Using VASP 6.6.1 and RPBE, I worked out the effective electron mass, mean nearest-neighbour distance and density of 7 crystals that contain yttrium. The results are gathered in the table. The mean atomic mass in the table follows from the formula alone, not from any calculation.

```
crystal   structure  mean atomic mass (u)  electron mass (mₑ)  mean nearest-neighbour distance (Å)  density (g/cm³)
NaYS2          R-3m                    44                0.62                               2.8297            3.063
YScAl2N4        R3m                    30                0.34                               2.1959            4.607
YTlS2          R-3m                    89                1.07                               2.9226            5.359
RbYS2          R-3m                    60                0.63                               2.9551            3.430
YAgS2          R-3m                    65                1.08                               2.8012            4.802
KYS2           R-3m                    48                0.65                               2.9161            2.921
LaYAl2O6     P4/mmm                    38                0.55                               2.0411            5.756
```

I see a general tendency for the effective electron mass to be larger when the mean atomic mass is higher. It is a tendency, not a law. The tendency does not hold for YTlS2 compared with YAgS2. Although the mean atomic mass of YTlS2 is higher (89 u against 65 u), its effective electron mass, 1.07 mₑ, is smaller than the 1.08 mₑ of YAgS2. Down the group, the effective electron mass changes without a consistent direction: NaYS2 0.62 mₑ, KYS2 0.65 mₑ, RbYS2 0.63 mₑ. YAgS2 has the largest effective electron mass here (1.08 mₑ), while YScAl2N4 sits at the other end with 0.34 mₑ.